My calculations with CHGNet 0.3.0 in the chgnet package gave the lattice parameter c and maximum zone-centre phonon frequency without LO shift of the 7 crystals of the WC type shown in the table.

| crystal | c (Å) | max. phonon at Γ, no LO shift (cm⁻¹) |
|---|---|---|
| WP | 3.2420 | 258.0 |
| InHg | 4.8747 | 32.6 |
| MgIn | 4.9318 | 118.8 |
| InCd | 5.4782 | 37.1 |
| MoP | 3.2066 | 270.7 |
| IrRu | 4.3395 | 147.9 |
| ZnIn | 4.2182 | 118.4 |

I found the largest lattice parameter c for InCd, at 5.4782 Å, while the smallest belongs to MoP, at 3.2066 Å. Crystals with a higher maximum zone-centre phonon frequency without LO shift mostly have a smaller lattice parameter c, though this is a tendency and not a strict rule. I noticed at least one case that does not fit. With 118.8 cm⁻¹, the maximum zone-centre phonon frequency without LO shift of MgIn is higher than the 32.6 cm⁻¹ of InHg, but the lattice parameter c of MgIn is larger, at 4.9318 Å against 4.8747 Å.